### Minimum direct gaps for a set of crystals that contain germanium: calculated values

Calculations with HSE06@PBE in GPAW 26.7.0 were carried out for 9 crystals that contain germanium. The table gives the resulting minimum direct gaps. The geometries were taken from an earlier relaxation carried out with LDA. The mean atomic mass listed in the table is not a result of the calculations but follows directly from the chemical formula.

\begin{tabular}{lrrr}
\hline
crystal & structure & mean atomic mass (u) & minimum direct gap (eV) \\
\hline
Ge3TeSeS & P3m1 & 76.09 & 0.397 \\
SiGe3 & P6\_3mc & 61.49 & 0.910 \\
Cs2GeCl6 & Fm-3m & 61.24 & 3.320 \\
Hf2SiGeO8 & C2/m & 48.81 & 3.560 \\
ZrGe2SnO6 & P4/mmm & 45.12 & 3.115 \\
HfSiGe2O8 & C2/m & 39.99 & 4.513 \\
Zr2SiGeO8 & C2/m & 34.26 & 3.281 \\
Si3GeO8 & P3m1 & 23.74 & 6.759 \\
Si5GeN8 & Pm & 23.22 & 5.898 \\
\hline
\end{tabular}

The minimum direct gap ranges from 0.397 eV for Ge3TeSeS to 6.759 eV for Si3GeO8. A larger minimum direct gap mostly goes together with a lower mean atomic mass in this table.

The tendency does not hold for Cs2GeCl6 and ZrGe2SnO6: with 3.320 eV the minimum direct gap of Cs2GeCl6 is larger than the 3.115 eV of ZrGe2SnO6, while the mean atomic mass of Cs2GeCl6, 61.24 u, is higher than that of ZrGe2SnO6, 45.12 u. With a minimum direct gap of 3.320 eV, Cs2GeCl6 is close to Zr2SiGeO8 (3.281 eV). Their mean atomic masses, however, are clearly different: 61.24 u for Cs2GeCl6 and 34.26 u for Zr2SiGeO8.